For 15 films that contain zirconium, work function and density of states near the Fermi level were calculated with RPBE, using GPAW 26.7.0. Structures had been relaxed with PBEsol before these calculations.

```
crystal	crystal structure	film	work function (eV)	DOS within 0.2 eV of the Fermi level (states/eV per atom)
Zr2Ta3(0001)	R-3m	4.9 Å	3.013	1.91
ZrCuSiAs(100)	P4/nmm	7.3 Å	4.399	0.50
ZrHfZn(110)	–	9 Å, Zn at the surface	3.980	1.05
Zr2Hf2ZnCd(110)	–	9 Å, Cd at the surface	4.045	0.92
ZrSi(110)	–	10 Å, Si at the surface	4.221	0.38
MgZr2Hf2Zn(110)	–	9 Å, Mg at the surface	4.038	1.05
Zr3Si2Ge(110)	–	10 Å, Ge at the surface	4.191	0.38
Zr5Ti3Nb2(100)	–	8 Å, Nb at the surface	3.289	1.34
Zr2Hf2ZnAg(110)	–	9 Å, Ag at the surface	3.902	1.08
ZrTiSi4(010)	Amm2	9.0 Å	4.244	0.49
ZrTi(100)	–	8 Å, Ti at the surface	3.013	1.26
Zr3AlSi2(110)	–	10 Å, Al at the surface	3.916	0.64
ZrCuSi2(100)	P4/nmm	7.4 Å	4.209	0.54
Zr3Ga2(100)	P4/mbm	10.9 Å	3.559	1.27
Zr5Ti3V2(100)	–	8 Å, V at the surface	3.268	1.18
```

6 crystals here contain silicon. Their density of states near the Fermi level averages 0.49 states/eV per atom, against 1.23 states/eV per atom for the others. The density of states near the Fermi level and the work function tend to move in opposite directions: a higher density of states near the Fermi level mostly comes with a smaller work function. ZrCuSiAs(100) does not fit this trend. Its density of states near the Fermi level is higher than that of Zr3Si2Ge(110) (0.50 states/eV per atom against 0.38 states/eV per atom), yet its work function is larger (4.399 eV against 4.191 eV).